Calculated density of states near the Fermi level and work function for films with (100) faces

This table covers 18 films with (100) faces. For each crystal it gives density of states near the Fermi level and work function. The values come from PBE calculations run in CP2K. The structures used here come from a prior relaxation with PBEsol.

```
crystal	crystal structure	film	DOS within 0.2 eV of the Fermi level (states/eV per atom)	work function (eV)
Ti2BC(100)	P2_1/m	4.4 Å	0.520	3.174
NbW(100)	Cmmm	11.2 Å	1.177	3.811
VNi3(100)	I4/mmm	8.7 Å	1.122	4.604
PtRu3(100)	Imm2	8.1 Å	1.490	4.764
Cu2AgSn(100)	Pmn2_1	6.7 Å	0.381	4.617
YRu2Si2(100)	I4/mmm	6.2 Å	0.661	4.448
Zr2Hf2CuAu(100)	C2/m	5.6 Å	1.929	3.813
MnP(100)	Pnma	10.3 Å	0.627	4.638
CaCO(100)	I4mm	7.2 Å	0.400	2.712
Pd2TeSe3(100)	P2_1	18.9 Å	0.520	4.681
SrNiCuAs2(100)	I-4m2	8.3 Å	0.446	3.748
NbS2(100)	rutile	9.0 Å	0.875	5.457
PtSi(100)	Pnma	11.2 Å	0.281	5.054
ZrHfAl6(100)	I4mm	8.0 Å	0.495	4.406
TaNbSe8(100)	P422	5.9 Å	0.363	4.444
CuAu(100)	Pmmn	5.6 Å	0.288	4.789
TiSiGe(100)	C2/c	4.2 Å	0.655	4.430
Nb3V(100)	Pmma	8.0 Å	1.093	3.733
```

Knowing the work function of a crystal in this table says little about its density of states near the Fermi level. NbW(100) and SrNiCuAs2(100) stand close together in work function, at 3.811 eV and 3.748 eV. In density of states near the Fermi level they are clearly apart, at 1.177 states/eV per atom and 0.446 states/eV per atom.